Gap between filled and empty levels, maximum atomic spin moment and outward shift of the neighbours across nitrogen vacancies in crystals that contain oxygen

We collect here the gap between filled and empty levels, maximum atomic spin moment and outward shift of the neighbours of 8 nitrogen vacancies in crystals that contain oxygen. PBEsol calculations in VASP provide every value.

```
crystal     crystal structure                                               defect  gap between filled and empty levels (eV)  max. spin moment of an atom (μB)  mean outward shift of neighbours (Å)
AgCNO                     R3m                          N vacancy, cell of 31 atoms                                      0.00                               0.2                                 -0.67
Na2LiN3O6                Imm2            N vacancy (2-fold site), cell of 23 atoms                                      0.34                               0.4                                 -0.46
NaNO3                    R-3c                          N vacancy, cell of 39 atoms                                      1.11                               0.3                                 -0.36
LiNO3                    R-3c                          N vacancy, cell of 39 atoms                                      1.06                               0.3                                 -0.36
Si4SeN4O                   Cm            N vacancy (site 2 of 2), cell of 29 atoms                                      0.00                               0.1                                 -0.10
Ba3Si6N4O9                 P3            N vacancy (site 1 of 2), cell of 43 atoms                                      0.00                               0.1                                 -0.09
SiGeN2O                  P2_1  N vacancy (next to 1 Ge and 2 Si), cell of 29 atoms                                      0.44                               0.2                                 -0.09
Li14P2N6O3                P-3                          N vacancy, cell of 24 atoms                                      0.19                               0.1                                 -0.05
```

The gap between filled and empty levels and the maximum atomic spin moment mostly rise together in this table. Compare the N vacancy in Li14P2N6O3 with the N vacancy in AgCNO: the gap between filled and empty levels of the N vacancy in Li14P2N6O3, 0.19 eV, exceeds that of the N vacancy in AgCNO, 0.00 eV, yet the maximum atomic spin moment of the N vacancy in Li14P2N6O3, 0.1 μB, is smaller than the 0.2 μB of the N vacancy in AgCNO. Of the crystals in the table, 3 contain silicon. Their mean gap between filled and empty levels is 0.15 eV, against 0.54 eV for the remainder.